# Results for point defects in crystals that contain scandium: change in volume per atom and substitution energy

The table below lists change in volume per atom and substitution energy for 9 point defects in crystals that contain scandium. All values were calculated with PET-OMat-S in UPET.

```
crystal	crystal structure	defect	change in volume (%)	substitution energy (eV)
YSc2AlN4	P2/m	Zr-doped, cell of 32 atoms	-1.586	-0.97
YSc2InN4	I-4m2	Se-doped, cell of 32 atoms	4.689	2.51
Mg2ScGa3O8	Cm	Al-doped, cell of 28 atoms	-1.319	-2.99
ScGa2InO6	R3	Al-doped, cell of 40 atoms	-0.826	-2.87
ScAlGa2O6	R3	Sn-doped, cell of 40 atoms	1.661	1.72
ScInTe2	R3m	Bi-doped, cell of 28 atoms	-0.196	1.62
ScNi2	cubic Laves	Hf-doped, cell of 24 atoms	0.070	0.05
Sc2Nb2BC	Cm	P-doped, cell of 24 atoms	3.057	-0.66
Sc3InN	Pm-3m	Pb-doped, cell of 35 atoms	0.123	0.33
```

The trend is positive. Crystals whose substitution energy is higher usually show a larger change in volume per atom. Bi-doped ScInTe2 and P-doped Sc2Nb2BC go against this. Bi-doped ScInTe2 has the higher substitution energy (1.62 eV against −0.66 eV), yet its change in volume per atom is smaller: −0.196 % against 3.057 %. All defects are neutral. Energies refer to exchange of atoms with the pure elements.